**Phosphorus-doped crystals that contain arsenic: substitution energy and change in volume per atom**

I ran MACE-MPA-0 calculations in MACE 0.3.16 for 9 phosphorus-doped crystals that contain arsenic. The table gives their substitution energy and change in volume per atom.

```
crystal     crystal structure                     defect  substitution energy (eV)  change in volume (%)
Mg2As2O7                 C2/m  P-doped, cell of 33 atoms                     -3.89                  -2.5
CrNiAs                  P-62m  P-doped, cell of 27 atoms                     -0.86                  -1.6
NaLiFe2As2               P4mm  P-doped, cell of 24 atoms                     -0.67                  -0.5
Cu3AsS4                Pmn2_1  P-doped, cell of 32 atoms                     -0.55                  -1.3
Al4SbAs3                  R3m  P-doped, cell of 32 atoms                     -0.17                  -0.8
Al2SbAs                  P3m1  P-doped, cell of 36 atoms                     -0.14                  -0.7
AlIn5As6                   Cm  P-doped, cell of 24 atoms                     -0.05                  -1.0
Ca4BiAs                  I4mm  P-doped, cell of 30 atoms                      0.25                  -0.4
BaTi2As2O              P4/mmm  P-doped, cell of 24 atoms                      4.65                   3.6
```

The largest change in volume per atom belongs to P-doped BaTi2As2O, with 3.6 %. The smallest belongs to P-doped Mg2As2O7, with -2.5 %. Crystals with a higher substitution energy mostly have a larger change in volume per atom as well. It is a tendency, not a strict rule. Compare P-doped AlIn5As6 with P-doped NaLiFe2As2. P-doped AlIn5As6 has the higher substitution energy of the two, -0.05 eV against -0.67 eV. Its change in volume per atom is still smaller, -1.0 % against -0.5 %.

The defect energies refer to exchange of atoms with the pure elements. The defects themselves are neutral.